Table of band gap, formation energy and effective electron mass for crystals of space group Cm

Please find below the band gap, formation energy and effective electron mass of 11 crystals of space group Cm, which I calculated with r2SCAN in VASP. I should add that the mean atomic mass comes from the formula, not from the calculations.

| crystal | mean atomic mass (u) | band gap (eV) | formation energy (eV/atom) | electron mass (mₑ) |
|---|---|---|---|---|
| ScTaNbAlO8 | 39.5 | 3.8 | -3.28 | 1.21 |
| WSnO5 | 54.6 | 2.5 | -1.96 | 1.69 |
| K2Na2H4SeS3 | 25.3 | 3.5 | -0.82 | 0.37 |
| Cd5Se2S3 | 81.6 | 1.3 | -0.77 | 0.12 |
| Zn4Cd2Te2SeS3 | 76.4 | 0.8 | -0.70 | 0.14 |
| Zn4Te2SeS | 78.5 | 1.4 | -0.69 | 0.16 |
| Zn2CdHgTe4 | 119.3 | 0.8 | -0.45 | 0.07 |
| Al2In4SbP5 | 65.8 | 0.5 | -0.38 | 0.12 |
| ScAl2B5P8 | 25.0 | 0.6 | -0.27 | 0.35 |
| Ga3SbN4 | 48.4 | 0.6 | -0.14 | 0.35 |
| Si5Ge3Sn2 | 59.6 | 0.3 | 0.07 | 0.24 |

At 3.8 eV, the band gap of ScTaNbAlO8 is the largest in the table. That of Si5Ge3Sn2, at 0.3 eV, is the smallest. The formation energy and the band gap tend to move in opposite directions: crystals with a higher formation energy mostly show a smaller band gap. This does not hold for Ga3SbN4 and Al2In4SbP5. The formation energy of Ga3SbN4 is higher, at -0.14 eV/atom against -0.38 eV/atom, but its band gap is larger, at 0.6 eV against 0.5 eV.